**Computed electron affinity, ionisation energy, mean nearest-neighbour distance and surface energy of selected films with (110) faces**

For 8 films with (110) faces, the electron affinity, ionisation energy, mean nearest-neighbour distance and surface energy were calculated with r2SCAN, using VASP 6.6.1, and are summarised in the table.

```
crystal	crystal structure	film	electron affinity (eV)	ionisation energy (eV)	mean nearest-neighbour distance (Å)	surface energy (J/m²)
GaSb(110)	zinc blende	8.6 Å	4.0	4.7	2.64	0.6
ZnO(110)	rock salt	7.6 Å	5.0	5.0	2.06	1.8
AgGaS2(110)	I-42d	8.0 Å	4.1	6.2	2.30	0.5
SrCaPCl(110)	P4/mmm	15.2 Å	2.5	3.4	2.88	0.3
AlP(110)	zinc blende	5.8 Å	5.1	5.8	2.33	1.1
GaAs(110)	zinc blende	6.1 Å	4.7	5.3	2.44	0.8
Sc4InN5(110)	I4/mmm	4.5 Å	2.4	3.8	2.15	1.2
SnSeS(110)	Imma	8.0 Å	5.0	6.0	2.56	0.3
```

- For AlP(110), an electron affinity of 5.1 eV is obtained, the largest in the table. The smallest, 2.4 eV, is obtained for Sc4InN5(110).
- A larger electron affinity mostly goes with a higher ionisation energy.
- One departure from this is found for ZnO(110) compared with AgGaS2(110). The electron affinity is larger for ZnO(110) (5.0 eV against 4.1 eV), but the ionisation energy is lower (5.0 eV against 6.2 eV).